### Films that contain oxygen, computed ionisation energy, electron affinity and minimum direct gap

The table below lists the ionisation energy, electron affinity and minimum direct gap of 18 films that contain oxygen, calculated with PBE in CP2K 2026.2. Structural relaxation was carried out separately, with PBEsol, before the present calculations.

\begin{tabular}{lrrrrr}
\hline
crystal & crystal structure & film & ionisation energy (eV) & electron affinity (eV) & minimum direct gap (eV) \\
\hline
Sc2O3(0001) & R-3c & 9.4 Å & 8.16 & 3.987 & 4.2 \\
ZrSeO(001) & P2\_13 & 5.8 Å & 5.28 & 3.422 & 1.9 \\
TiSiO4(100) & Cmmm & 6.2 Å & 7.78 & 4.555 & 3.5 \\
Bi2Se2O(100) & P4/nmm & 4.0 Å & 5.62 & 4.543 & 1.1 \\
Sc2TeSeO(11-20) & R3m & 5.5 Å & 5.03 & 3.667 & 1.4 \\
AlHO2(010) & Pnma & 5.7 Å & 7.28 & 2.847 & 4.4 \\
SiGeO4(010) & P2\_1/c & 4.3 Å & 8.78 & 5.606 & 3.2 \\
ZrHfO4(001) & P2\_1 & 15.7 Å & 3.80 & 1.427 & 2.4 \\
TaNO(001) & C2/m & 19.2 Å & 6.09 & 4.339 & 1.9 \\
WO3(100) & P4/ncc & 7.9 Å & 8.62 & 6.947 & 1.7 \\
ZrTiO4(100) & C2/m & 12.2 Å & 7.19 & 3.825 & 3.4 \\
Ti2N2O(110) & Cmc2\_1 & 15.4 Å & 4.62 & 2.563 & 2.1 \\
LaYO3(010) & C2/m & 5.7 Å & 3.72 & 1.354 & 2.5 \\
ScNbO4(100) & Pmn2\_1 & 5.1 Å & 6.61 & 3.402 & 3.2 \\
ScTaO4(100) & Cmmm & 6.7 Å & 6.99 & 5.599 & 2.1 \\
CaV2O6(110) & C2/m & 10.3 Å & 7.37 & 4.806 & 2.6 \\
NbNO(001) & P2\_1/c & 7.6 Å & 6.79 & 5.122 & 1.7 \\
SnSiO4(110) & C222\_1 & 10.2 Å & 8.58 & 6.106 & 2.7 \\
\hline
\end{tabular}

WO3(100) shows the largest electron affinity, 6.947 eV, whereas LaYO3(010) shows the smallest, 1.354 eV. Crystals with a higher ionisation energy tend to have a larger electron affinity as well. The tendency does not hold for AlHO2(010) and Bi2Se2O(100). Although the ionisation energy of AlHO2(010) is higher (7.28 eV, compared with 5.62 eV), its electron affinity of 2.847 eV is smaller than the 4.543 eV of Bi2Se2O(100). Another exception concerns Sc2O3(0001) and ScTaO4(100). Of the two, Sc2O3(0001) has the higher ionisation energy, 8.16 eV as opposed to 6.99 eV. Its electron affinity, however, is smaller than that of ScTaO4(100), at 3.987 eV against 5.599 eV. For the 3 entries that contain silicon, the electron affinity averages 5.422 eV. The remaining entries average 3.857 eV.